**Young's modulus, bulk modulus and density in crystals of space group Cc**

The values in the following table are the Young's modulus, bulk modulus and density of 18 crystals of space group Cc. I obtained them from MACE-MPA-0 calculations carried out in MACE 0.3.16.

| crystal | Young's modulus (GPa) | bulk modulus (GPa) | density (g/cm³) |
|---|---|---|---|
| YAlO3 | 102 | 70.26 | 3.6 |
| TiGeN2O | 82 | 59.32 | 3.4 |
| KFeSeS | 20 | 18.61 | 3.4 |
| GaCuTeSe | 61 | 50.75 | 5.6 |
| ReMoO5 | 140 | 120.38 | 7.1 |
| Si3Sn3N8 | 154 | 138.68 | 4.8 |
| ZrSiN2O | 105 | 121.05 | 3.5 |
| Si3GeSn2N8 | 176 | 155.42 | 4.6 |
| Si2PbN4 | 165 | 161.87 | 6.3 |
| Si3Ge3N8 | 260 | 181.52 | 4.2 |
| TiSiN2O | 85 | 77.62 | 2.8 |
| AlGaInAs3 | 70 | 62.19 | 4.7 |
| ScBSO2 | 119 | 116.25 | 3.1 |
| HfSiN2O | 137 | 122.31 | 5.5 |
| AlGaInN3 | 220 | 162.22 | 5.6 |
| TaSbO5 | 197 | 124.55 | 7.4 |
| GaCuHg2Se3S | 47 | 47.98 | 6.5 |
| Na3PSe2S2 | 19 | 21.49 | 2.8 |

Where one crystal has a higher bulk modulus than another, its Young's modulus is usually higher too. Compare Si2PbN4 and TaSbO5. Although the bulk modulus of Si2PbN4 (161.87 GPa) is higher than that of TaSbO5 (124.55 GPa), the Young's modulus of Si2PbN4 (165 GPa) is lower than that of TaSbO5 (197 GPa).